## Substitution energy and maximum gap near the Fermi level of point defects in crystals that contain aluminium

For 18 point defects in crystals that contain aluminium, the substitution energy and maximum gap near the Fermi level were calculated with PBEsol in Quantum ESPRESSO, and the results are collected below.

```
crystal     crystal structure                                                              defect  substitution energy (eV)  max. gap near the Fermi level (eV)
Al7GaN8                  Cmmm                                          Pb-doped, cell of 32 atoms                      8.61                               1.402
Sc2AlN3                  Immm                                          Pb-doped, cell of 30 atoms                      7.67                               0.859
AlAgO2               P6_3/mmc                                          Cd-doped, cell of 32 atoms                      7.45                               1.208
SrLaAlO4                 I4mm                                           N-doped, cell of 35 atoms                      5.60                               2.261
Zn2Al3InO8                 Cm                                           N-doped, cell of 28 atoms                      4.93                               1.482
AlN                  P6_3/mmc                                           C-doped, cell of 48 atoms                      4.62                               3.140
Al2GaInN4                  Pm                                          Hg-doped, cell of 32 atoms                      4.53                               1.574
ScAlGa2N4               P-42m                                          Ge-doped, cell of 32 atoms                      3.63                               2.444
AlBN2                    P3m1  Mg-doped, −2% biaxial strain in the (0001) plane, cell of 32 atoms                      3.38                               3.501
AlH6ClO4                 C2/c                                           S-doped, cell of 48 atoms                      3.26                               3.901
Al5BN6                     R3                                          Ge-doped, cell of 48 atoms                      3.15                               3.187
LiAlS2                   P3m1                                          Pb-doped, cell of 36 atoms                      2.08                               2.122
Al4GaAs5                 Imm2                                          Si-doped, cell of 30 atoms                      1.84                               1.104
Al2SbP                  P-4m2                                          Si-doped, cell of 32 atoms                      1.42                               0.435
Al4Sb3As                P-43m                                          Te-doped, cell of 32 atoms                      0.41                               0.757
GaAlAs2                 P-4m2                                          Se-doped, cell of 32 atoms                      0.41                               0.827
AlInP2                  P-4m2                                          Ga-doped, cell of 32 atoms                      0.40                               1.500
GaAl3N4                 Pm-3m                                          Mg-doped, cell of 32 atoms                     −0.41                               3.221
```

Sorting the crystals by substitution energy leaves their maximum gap near the Fermi level without any recognisable pattern. Here the defects carry no charge, and the energies refer to exchanging atoms with the pure elements.